### Computed density, formation energy, volume per atom and band gap for crystals that contain lutetium

For this numerical experiment the density, formation energy, volume per atom and band gap of 11 crystals that contain lutetium were calculated with PBEsol, using VASP, and the results are collected in the following table.

```
crystal                density (g/cm³)  formation energy (eV/atom)  volume per atom (Å³)  band gap (eV)
Lu2HfB6 (R-3m)                    10.5                      -0.858                 10.46           0.00
LuYSi2O7 (C2/c)                    5.1                      -3.321                 12.78           4.70
LaLuGa2O6 (R32)                    8.1                      -2.743                 11.26           3.71
CsLuHf2O6 (Pmm2)                   8.6                      -3.281                 14.73           3.97
LuTaGe2O6 (Fm-3m)                  7.4                      -2.058                 13.44           1.42
LuPdSb (half-Heusler)             10.0                      -1.077                 22.22           0.17
LaLuAl2O6 (Imm2)                   7.4                      -3.396                 10.41           4.36
LuScB2S6 (R-3)                     3.7                      -1.117                 19.56           1.56
LuTe (WC type)                     9.4                      -1.178                 26.64           0.00
Lu2AlGaB8 (Amm2)                   7.5                      -0.412                  9.80           0.00
LuPd3 (Cu3Au type)                12.8                      -0.941                 16.07           0.00
```

Averaged over the 5 crystals that contain oxygen, the band gap comes to 3.63 eV, compared with 0.29 eV for the others. Crystals with a larger band gap tend to have a lower formation energy, although the trend is not strict. An exception to the trend appears when LuPdSb is compared with LuTe. The band gap of LuPdSb, 0.17 eV, is larger than that of LuTe, 0.00 eV, and still its formation energy is higher, -1.077 eV/atom against -1.178 eV/atom.